**Crystals of three elements compared by minimum optical phonon frequency and degree of spin polarisation near the Fermi level**

For 7 crystals of three elements, minimum optical phonon frequency and degree of spin polarisation near the Fermi level were calculated with PBE in VASP and are tabulated below.

```
crystal  structure  min. optical phonon at Γ (cm⁻¹)  degree of spin polarisation (%)
FeNiO2      P4/mmm                            55.58                             91.8
TiCo2Bi    Heusler                            79.25                             64.0
FeCo2Pd       P4mm                           108.15                             62.3
MnTlNi2    Heusler                           135.71                             33.4
CoRe2Si      F-43m                           157.07                             18.2
CoRu2Sn    Heusler                           164.86                             32.8
Mn2CoNi     P4/mmm                           188.97                             45.9
```

The degree of spin polarisation near the Fermi level is highest for FeNiO2, at 91.8 %, and lowest for CoRe2Si, at 18.2 %. Crystals with a higher degree of spin polarisation near the Fermi level mostly have a lower minimum optical phonon frequency. One departure: Mn2CoNi exceeds CoRe2Si in degree of spin polarisation near the Fermi level (45.9 % against 18.2 %), while its minimum optical phonon frequency of 188.97 cm⁻¹ is higher than the 157.07 cm⁻¹ of CoRe2Si.